Indium-doped crystals compared by maximum gap near the Fermi level, substitution energy and change in volume per atom

The table lists maximum gap near the Fermi level, substitution energy and change in volume per atom for 13 indium-doped crystals, calculated with r2SCAN in the unnamed code.

```
crystal     crystal structure                      defect  max. gap near the Fermi level (eV)  substitution energy (eV)  change in volume (%)
Pb6Te2Se3S               P3m1  In-doped, cell of 36 atoms                                 0.3                       0.7                  -0.8
SiGe              zinc blende  In-doped, cell of 54 atoms                                 0.6                       1.0                   1.1
Al2Ga5Sb7                Imm2  In-doped, cell of 28 atoms                                 0.7                       0.0                   1.4
AlAgTe2                 I-42d  In-doped, cell of 40 atoms                                 1.5                       0.3                   1.0
Si7SnC8                 F-43m  In-doped, cell of 32 atoms                                 1.7                       3.6                   2.7
Mg2ZnCdO4                  Cm  In-doped, cell of 32 atoms                                 1.7                       0.5                   1.2
SiGeSnN4                   Pm  In-doped, cell of 28 atoms                                 2.0                       1.6                  -0.1
GeO2                 P4_12_12  In-doped, cell of 24 atoms                                 2.5                       3.5                   1.9
BeAg2SiS4                 I-4  In-doped, cell of 40 atoms                                 2.5                       1.3                   2.1
Zn2SiSnO6                  R3  In-doped, cell of 40 atoms                                 2.8                       1.8                   3.0
Ba2ZrTiO6                Pmm2  In-doped, cell of 40 atoms                                 3.1                       6.6                   1.8
Y2Si2O7                  C2/m  In-doped, cell of 44 atoms                                 5.0                       5.6                  -1.1
BN                   wurtzite  In-doped, cell of 72 atoms                                 5.6                       9.8                   3.9
```

There is a tendency for the maximum gap near the Fermi level to be larger in crystals whose substitution energy is higher. An exception appears with In-doped Si7SnC8 (substitution energy 3.6 eV, maximum gap near the Fermi level 1.7 eV) and In-doped BeAg2SiS4 (substitution energy 1.3 eV, maximum gap near the Fermi level 2.5 eV): the crystal with the higher substitution energy, In-doped Si7SnC8, has the smaller maximum gap near the Fermi level. Of all entries, In-doped BN has the largest maximum gap near the Fermi level (5.6 eV) and In-doped Pb6Te2Se3S the smallest maximum gap near the Fermi level (0.3 eV).

The defect energies are for neutral defects, with atoms exchanged with the pure elements.